## Band gap and lattice parameter a of crystals of space group I4mm from calculation

For 14 crystals of space group I4mm, the band gap and lattice parameter a given below were calculated with optB88-vdW using SIESTA 5.4.2.

```json
[
  {"crystal": "LaRuGe3", "band gap (eV)": 0.0, "a (Å)": 4.4932},
  {"crystal": "LaFeGe3", "band gap (eV)": 0.0, "a (Å)": 4.3938},
  {"crystal": "LaIrGe3", "band gap (eV)": 0.0, "a (Å)": 4.5153},
  {"crystal": "Ba3TaRhO7", "band gap (eV)": 0.0, "a (Å)": 4.0905},
  {"crystal": "Ba3RhSbO7", "band gap (eV)": 0.0, "a (Å)": 4.1460},
  {"crystal": "CdCu2SnO4", "band gap (eV)": 0.0, "a (Å)": 5.5979},
  {"crystal": "Ba3VRhO7", "band gap (eV)": 0.0, "a (Å)": 4.0350},
  {"crystal": "Ba3NbRhO7", "band gap (eV)": 0.0, "a (Å)": 4.1038},
  {"crystal": "TaVO5", "band gap (eV)": 0.2, "a (Å)": 5.1466},
  {"crystal": "HfMoO5", "band gap (eV)": 0.9, "a (Å)": 5.3220},
  {"crystal": "Ca4BiPO", "band gap (eV)": 1.1, "a (Å)": 4.5921},
  {"crystal": "TaSbO5", "band gap (eV)": 1.2, "a (Å)": 5.3799},
  {"crystal": "ZrWO5", "band gap (eV)": 1.3, "a (Å)": 5.3584},
  {"crystal": "BaSrTi2O6", "band gap (eV)": 1.8, "a (Å)": 5.6147}
]
```

Crystals with a larger band gap mostly have a larger lattice parameter a as well. The tendency does not hold for Ca4BiPO and CdCu2SnO4. Although Ca4BiPO has the larger band gap, 1.1 eV compared with 0.0 eV, its lattice parameter a of 4.5921 Å is smaller than the 5.5979 Å of CdCu2SnO4. The 4 crystals that contain rhodium have a mean lattice parameter a of 4.0938 Å, the others one of 5.0414 Å. One element descends its group in the series Ba3VRhO7 4.0350 Å, Ba3NbRhO7 4.1038 Å, Ba3TaRhO7 4.0905 Å, yet the lattice parameter a goes up and down rather than steadily one way.